Using r2SCAN as implemented in VASP, the density of states near the Fermi level and formation energy of 14 crystals of space group C2/m that contain molybdenum were calculated. The results are shown below. The mean atomic mass is taken from the formula of each crystal, not from the calculations.

| crystal | DOS within 0.2 eV of the Fermi level (states/eV per atom) | mean atomic mass (u) | formation energy (eV/atom) |
|---|---|---|---|
| NbRe2Mo | 0.686 | 140 | −0.0872 |
| W3Mo4 | 0.512 | 134 | 0.0000 |
| WMo3 | 0.505 | 118 | −0.0025 |
| W3Mo2 | 0.470 | 149 | −0.0023 |
| WMo | 0.465 | 140 | 0.0001 |
| Ta3Mo4 | 0.461 | 132 | −0.1830 |
| W5Mo | 0.432 | 169 | −0.0003 |
| Ta2W2Mo3 | 0.407 | 145 | −0.0986 |
| VMoSi4 | 0.333 | 43 | −0.4216 |
| HfMo3N4 | 0.327 | 65 | −0.8204 |
| HfTi2MoC4 | 0.319 | 52 | −0.8207 |
| Ti2WMoC4 | 0.313 | 53 | −0.5696 |
| HfTiMo2Si4 | 0.229 | 66 | −0.3797 |
| Zr2HfMoN4 | 0.171 | 64 | −1.6307 |

The density of states near the Fermi level ranges from 0.171 states/eV per atom for Zr2HfMoN4 to 0.686 states/eV per atom for NbRe2Mo. In general, the density of states near the Fermi level tends to be higher where the formation energy is higher, though not in every case. WMo goes against this trend. Its formation energy is higher than that of NbRe2Mo, 0.0001 eV/atom against −0.0872 eV/atom. Yet its density of states near the Fermi level is lower, 0.465 states/eV per atom against 0.686 states/eV per atom. Averaged over the 4 crystals that contain hafnium, the density of states near the Fermi level is 0.262 states/eV per atom, compared with 0.458 states/eV per atom for the rest.

Calculations of this kind do not show whether all of these crystals can be made, and some of them exist only on paper.